### Computed volume per atom and density of crystals of space group P3m1 that contain nitrogen

For 13 crystals of space group P3m1 that contain nitrogen, volume per atom and density were calculated with CHGNet 0.3.0 in the chgnet package. The table sums up what came out. The mean atomic mass column is worked out from the formula and is not an output of the calculations. Calculations like these do not tell us whether every one of these crystals can actually be made, and some exist only on paper.

| crystal | volume per atom (Å³) | mean atomic mass (u) | density (g/cm³) |
|---|---|---|---|
| Ti3WCN3 | 10.12 | 47.7 | 7.822 |
| GaInN2 | 13.81 | 53.1 | 6.388 |
| ZnSnN2 | 14.08 | 53.0 | 6.253 |
| AlGaIn2N4 | 13.52 | 47.8 | 5.870 |
| ZnGeN2 | 12.01 | 41.5 | 5.737 |
| AlIn3As3N | 24.17 | 76.3 | 5.241 |
| AlGa2N3 | 11.34 | 34.7 | 5.089 |
| Y2AlInN4 | 16.00 | 47.0 | 4.874 |
| ZnSiN2 | 10.79 | 30.4 | 4.672 |
| Al3InN4 | 11.94 | 31.5 | 4.375 |
| ScAl2InN4 | 12.90 | 33.7 | 4.341 |
| Al7InN8 | 11.25 | 26.0 | 3.834 |
| Al2BN3 | 9.03 | 17.8 | 3.274 |

Of all the crystals listed, AlIn3As3N has the largest volume per atom (24.17 Å³) and Al2BN3 the smallest (9.03 Å³). Sorting by volume per atom mostly sorts by mean atomic mass as well: crystals with a larger volume per atom generally show a higher mean atomic mass. The trend breaks for Al3InN4 and Ti3WCN3. With 11.94 Å³ against 10.12 Å³, the volume per atom of Al3InN4 is larger, while its mean atomic mass of 31.5 u is lower than the 47.7 u of Ti3WCN3. Y2AlInN4 and GaInN2 do not follow the trend either. The volume per atom of Y2AlInN4 is larger (16.00 Å³ versus 13.81 Å³), while its mean atomic mass is lower (47.0 u versus 53.1 u for GaInN2). For ZnSiN2 10.79 Å³, ZnGeN2 12.01 Å³, ZnSnN2 14.08 Å³, with one element stepping down the periodic table, the volume per atom goes up at every step.